# Minimum direct gaps of crystals that contain titanium

For 6 crystals that contain titanium, the minimum direct gaps given below were obtained from PBEsol calculations carried out in ABINIT 10.8.3. The calculations were performed on structures relaxed beforehand with LDA. Of the quantities in the table, the mean atomic mass alone is fixed by the formula and is not a calculated result.

```
crystal    structure  mean atomic mass (u)  minimum direct gap (eV)
TiSi7C8         P3m1                    21                    1.458
PbTiO3          P4mm                    61                    1.910
Ba2ZrTiO6     P4/mmm                    51                    2.027
HfTi3O8         P2/m                    38                    2.075
BaTiO3          Amm2                    47                    2.253
TiSiO4         P-6m2                    23                    4.117
```

TiSiO4 and TiSi7C8 mark the two ends of the minimum direct gap range, at 4.117 eV and 1.458 eV respectively. A comparison of the mean atomic mass and minimum direct gap columns reveals no consistent trend.